What follows is a table of 19 crystals that contain tin together with their density of states near the Fermi level and density, each value calculated with r2SCAN in VASP 6.6.1.

| crystal | DOS within 0.2 eV of the Fermi level (states/eV per atom) | density (g/cm³) |
|---|---|---|
| Mg3Sn (Cu3Au type) | 0.37 | 3.62 |
| V3Ge4Sn (P-43m) | 0.79 | 4.81 |
| Ge7Sn (P-43m) | 0.02 | 5.34 |
| SrSn2 (P6/mmm) | 0.45 | 5.43 |
| SiSn (CsCl type) | 0.50 | 5.80 |
| Sn5Te4 (I4/mmm) | 0.38 | 5.81 |
| SnSbO4 (I-4m2) | 0.18 | 5.85 |
| Ba2NbSnO6 (P4/mmm) | 0.38 | 6.78 |
| Cd3SnTe4 (P4/mmm) | 0.22 | 6.89 |
| Ge2Sn3 (P4/mbm) | 0.44 | 6.96 |
| GeSn2Pb7 (Imm2) | 0.21 | 7.58 |
| Fe3Sn (Cu3Au type) | 0.40 | 8.49 |
| Cu3Sn (Pmmn) | 0.26 | 9.13 |
| ZrAg5Sn2 (Pmm2) | 0.42 | 9.17 |
| CuAg2Sn (Pmm2) | 0.26 | 9.53 |
| In4Au3Sn2 (P-3m1) | 0.33 | 9.80 |
| Pd4GeSn (P-6m2) | 0.44 | 10.75 |
| CuAgAu2Sn2 (Immm) | 0.32 | 11.56 |
| ScPt2Sn (Heusler) | 0.48 | 12.93 |

Within this set of crystals, the density of states near the Fermi level does not depend on the density in any evident manner. The 3 crystals that contain silver have a mean density of 10.09 g/cm³, while the remaining crystals average 7.25 g/cm³.